**Calculated maximum zone-centre phonon frequency without LO shift and mean nearest-neighbour distance for crystals of space group P3m1**

The table lists the maximum zone-centre phonon frequency without LO shift and mean nearest-neighbour distance of 14 crystals of space group P3m1, calculated with r2SCAN in the unnamed plane-wave code. Mean atomic masses were determined from the formulas and are not computed results.

```
crystal     max. phonon at Γ, no LO shift (cm⁻¹)  mean nearest-neighbour distance (Å)  mean atomic mass (u)
SiC2                                     1130.87                                1.720                    17
ScAlBN3                                  1055.35                                1.762                    21
HfTiCN                                    724.57                                2.202                    63
TiAl2W3C2                                 691.65                                2.274                    85
Ge3C                                      622.01                                2.126                    57
MgHg3O4                                   598.70                                2.100                    86
Al3Ga2InP6                                467.89                                2.384                    43
BeCdTeSe                                  461.71                                2.474                    82
AlIn2Sb2P                                 411.83                                2.598                    89
Al2In4Sb5P                                407.61                                2.680                    96
InAlSb2                                   307.32                                2.728                    96
AgRhRu2                                   260.50                                2.638                   103
Hg4Se3S                                   244.15                                2.635                   134
AuPdSiSb                                  201.26                                2.623                   113
```

With 2.728 Å, InAlSb2 shows the largest mean nearest-neighbour distance of the crystals listed, whereas SiC2 shows the smallest mean nearest-neighbour distance, 1.720 Å. Crystals with a larger mean nearest-neighbour distance tend to have a lower maximum zone-centre phonon frequency without LO shift. The tendency does not hold for Al2In4Sb5P relative to AuPdSiSb: with 2.680 Å against 2.623 Å, Al2In4Sb5P has the larger mean nearest-neighbour distance, but its maximum zone-centre phonon frequency without LO shift of 407.61 cm⁻¹ is higher than that of AuPdSiSb, 201.26 cm⁻¹. Another exception is found in HfTiCN relative to MgHg3O4: the mean nearest-neighbour distance is larger for HfTiCN (2.202 Å versus 2.100 Å), whereas the maximum zone-centre phonon frequency without LO shift is higher for HfTiCN (724.57 cm⁻¹ versus 598.70 cm⁻¹).